**Density, volume per atom and formation energy: results for crystals that contain silicon**

Here are the calculated density, volume per atom and formation energy of 12 crystals that contain silicon. Method: vdW-DF, run in SIESTA.

```
crystal,structure,density (g/cm³),volume per atom (Å³),formation energy (eV/atom)
Mg8Si3Ge,Pm-3m,2.2,22.337,-0.226
Si2N2O,Cmc2_1,2.7,12.160,-1.643
Si3N4,I-43d,3.3,9.990,-1.064
Si2SnO6,C2,3.5,14.213,-2.221
SiGeSnO6,P1,3.9,14.860,-1.824
TiSiO4,Cmmm,4.0,9.588,-3.029
NbSi2C3,P3m1,4.2,12.189,-0.046
MoSi2C3,P3m1,4.4,11.727,0.048
Co2Ni2Si3Ge,Pm,6.2,13.098,-0.277
WSi2C3,P3m1,6.5,11.721,0.063
HfSiO4,Cmmm,7.0,10.633,-3.151
HfSi2,Cmcm,7.6,17.151,-0.401
```

In this set, the formation energy does not follow the volume per atom in any clear way. Of all crystals here, Mg8Si3Ge has the largest volume per atom (22.337 Å³) and TiSiO4 the smallest volume per atom (9.588 Å³).